Point defects in crystals that contain scandium, calculated maximum shift of a host atom, defect formation energy and outward shift of the neighbours

This table covers 10 point defects in crystals that contain scandium. Listed are maximum shift of a host atom, defect formation energy and outward shift of the neighbours, calculated at the PET-OMat-S level with UPET 0.3.1.

| crystal | crystal structure | defect | max. shift of a host atom (Å) | defect formation energy (eV) | mean outward shift of neighbours (Å) |
|---|---|---|---|---|---|
| Sc2InN3 | C2/m | N vacancy (site 2 of 4), cell of 23 atoms | 0.31 | 2.178 | -0.010 |
| ScInN2 | P3m1 | N vacancy (site 4 of 6), cell of 35 atoms | 0.09 | 3.740 | 0.091 |
| Sc3In2N5 | R-3m | N vacancy (site 3 of 3), cell of 29 atoms | 0.09 | 3.946 | 0.083 |
| YScAlN3 | Cm | Sc-on-Y antisite (site 2 of 2), cell of 24 atoms | 0.08 | -0.699 | -0.064 |
| Sc2AlIn2N5 | Imm2 | Sc-on-In antisite (site 2 of 2), cell of 30 atoms | 0.08 | -4.696 | -0.054 |
| ScInO3 | R32 | Sc-on-In antisite, cell of 40 atoms | 0.07 | -4.933 | -0.054 |
| ScIn3O6 | R3 | Sc-on-In antisite (site 2 of 3), cell of 30 atoms | 0.07 | -4.891 | -0.058 |
| Sc7AlN8 | P2/m | N vacancy (site 1 of 4), cell of 31 atoms | 0.07 | 3.727 | 0.061 |
| ScAl2InN4 | I-4 | Sc-on-In antisite, cell of 32 atoms | 0.07 | -3.179 | -0.068 |
| Sc4CCl4O | – | Cl vacancy (site 1 of 2), sheet, cell of 19 atoms | 0.03 | 3.877 | 0.025 |

Outward shift of the neighbours generally follows defect formation energy: crystals whose defect formation energy is higher mostly have a larger outward shift of the neighbours. The Sc-on-In antisite in ScAl2InN4 and the Sc-on-In antisite in ScInO3 run against this tendency. The Sc-on-In antisite in ScAl2InN4 has the higher defect formation energy, -3.179 eV against -4.933 eV, yet its outward shift of the neighbours is smaller: -0.068 Å against -0.054 Å. Defect energies are given for neutral defects, with atoms exchanged with the pure elements.